### Poisson's ratio, elastic constant C12, elastic constant C44 and volume per atom for a set of crystals of the CsCl type

Listed here are 9 crystals of the CsCl type with their Poisson's ratio, elastic constant C12, elastic constant C44 and volume per atom, calculated with PBEsol in ABINIT.

```
crystal  Poisson's ratio  C12 (GPa)  C44 (GPa)  volume per atom (Å³)
AlRu              0.2749      159.4        137                  13.2
GaRu              0.3030      174.8        124                  13.4
ZnAu              0.4196      139.9         58                  15.3
HfOs              0.2799      143.0        111                  16.8
MgAu              0.3457       84.4         58                  17.3
LiZr              0.3278       55.9         47                  18.3
LuAg              0.3107       67.1         46                  21.6
LaZn              0.2795       42.0         39                  25.1
CsAu              0.2716       11.6         11                  36.3
```

In general, a larger volume per atom goes with a lower elastic constant C44, with some exceptions. HfOs and ZnAu go against this tendency. The volume per atom of HfOs is larger (16.8 Å³ against 15.3 Å³), yet its elastic constant C44 is higher (111 GPa against 58 GPa).